The table lists the density, formation energy and volume per atom of 9 crystals that contain selenium, calculated with PBE+D3(BJ) in GPAW 26.7.0. Unlike the other columns, the mean atomic mass is fixed by the formula alone.

```
crystal	density (g/cm³)	formation energy (eV/atom)	volume per atom (Å³)	mean atomic mass (u)
TaNbW2Se8 (Pmm2)	8.6	-0.688	20.5	106.1
TiMo3Te4Se4 (P3m1)	7.3	-0.539	22.0	96.8
GaSb3Te5Se (Pm)	6.6	-0.165	29.2	115.2
Pt2SnSe6 (C2/m)	8.5	-0.382	21.5	109.2
Ga2In4TeSe5 (Cm)	5.5	-0.450	28.4	93.4
Bi4Se3S3 (C2/m)	7.2	-0.434	26.9	116.9
W2Te3Se (P-3m1)	10.0	-0.183	23.0	138.2
ZnCd2SeS2 (P3m1)	5.0	-0.658	24.1	72.2
NbGaSe4 (P2/m)	6.0	-0.534	22.0	79.8
```

The density and the mean atomic mass tend to rise together. Where the density is higher, the mean atomic mass is mostly higher. One exception is TaNbW2Se8 against Bi4Se3S3: TaNbW2Se8 has the higher density (8.6 g/cm³ against 7.2 g/cm³), yet its mean atomic mass is lower (106.1 u against 116.9 u). The lower density of Bi4Se3S3 compared with TaNbW2Se8, despite heavier atoms, follows from a larger volume per atom: 26.9 Å³ against 20.5 Å³. Density is the ratio of mean atomic mass to volume per atom. The comparison of TiMo3Te4Se4 with GaSb3Te5Se gives another exception. The values of density are 7.3 g/cm³ for TiMo3Te4Se4 and 6.6 g/cm³ for GaSb3Te5Se, and those of mean atomic mass are 96.8 u and 115.2 u. The density of TiMo3Te4Se4 is thus higher, while its mean atomic mass is lower. Although the atoms of GaSb3Te5Se are heavier than those of TiMo3Te4Se4, GaSb3Te5Se has the lower density. Its volume per atom is 29.2 Å³, against 22.0 Å³ for TiMo3Te4Se4. Since density is mean atomic mass divided by volume per atom, this volume difference accounts for the result. Averaged over the 3 crystals that contain gallium, the density is 6.0 g/cm³. Over the remaining crystals it is 7.8 g/cm³.